Calculations with GLLB-SC in GPAW supplied the effective electron mass, effective hole mass and minimum direct gap for the 13 crystals that contain selenium listed here. The atomic positions and cell shapes come from a prior relaxation at the r2SCAN level. Mean atomic masses follow from the chemical formulas and are therefore not computed quantities.

```
crystal             mean atomic mass (u)  electron mass (mₑ)  hole mass (mₑ)  minimum direct gap (eV)
GaInSeS (Pmn2_1)                    73.9                 0.4             0.8                      2.6
Zn3HgSe4 (P3m1)                     89.1                 0.1             0.3                      0.9
TlBiSe2 (R-3m)                     142.8                 0.2             0.2                      0.8
CdSe (zinc blende)                  95.7                 0.1             0.2                      1.4
MgZnSeS (P3m1)                      50.2                 0.2             0.5                      3.4
Mg3Cd3Te5Se (P3m1)                  93.9                 0.2             0.4                      1.5
Zn6Te3Se2S (P3m1)                   80.4                 0.1             0.3                      1.0
Y2CdSe4 (spinel)                    86.6                 0.2             0.5                      1.7
BeCd2SeS2 (P3m1)                    62.8                 0.2             0.4                      2.0
Sn4Se3S5 (R3m)                      72.7                 0.4             0.8                      1.5
HgPb3Se2S2 (Cm)                    130.5                 0.3             0.5                      1.7
ZrSnSe2S2 (P-4)                     72.0                 0.6             1.6                      2.4
ZnCd3Te2Se2 (P3m1)                 102.0                 0.1             0.3                      0.8
```

Averaged over the 7 crystals that contain sulfur, the minimum direct gap is 2.1 eV. For the remainder, the average is 1.2 eV. There is a general tendency for the minimum direct gap to be larger where the effective hole mass is larger. The trend fails for Sn4Se3S5 against BeCd2SeS2: Sn4Se3S5 leads in effective hole mass (0.8 mₑ against 0.4 mₑ), but its minimum direct gap is smaller (1.5 eV against 2.0 eV).